Table of work function and density of states near the Fermi level for films that contain arsenic

Calculated work function and density of states near the Fermi level are given here for 10 films that contain arsenic. The method is r2SCAN, and the program is the unnamed code. The structures used here come from an earlier relaxation with PBEsol.

```
crystal          crystal structure    film  work function (eV)  DOS within 0.2 eV of the Fermi level (states/eV per atom)
GaIn2AsN2(010)                Imm2   5.6 Å                4.32                                                      0.192
Sn4As3(10-11)                 R-3m   7.0 Å                4.45                                                      0.281
CuAsS(001)                    Pnma   5.4 Å                4.81                                                      0.283
GaAl3As4(11-20)              P-3m1   7.5 Å                5.59                                                      0.290
AlB2AsP2(11-20)               P3m1   5.0 Å                5.41                                                      0.309
Mo5As4(110)                   I4/m  20.3 Å                4.19                                                      0.465
NiRhAs(100)                 P4/nmm   8.9 Å                4.91                                                      0.506
ZrRuAs(10-10)                P-62m  17.0 Å                3.68                                                      0.599
Mn3As2(010)                   C2/m   3.5 Å                4.32                                                      0.692
ZrNi4As2(001)             P4_2/mnm   5.6 Å                4.47                                                      0.821
```

Across this table, knowing the work function of a crystal says little about its density of states near the Fermi level. The work function hardly separates Sn4As3(10-11) (4.45 eV) from ZrNi4As2(001) (4.47 eV). The density of states near the Fermi level does, at 0.281 states/eV per atom against 0.821 states/eV per atom.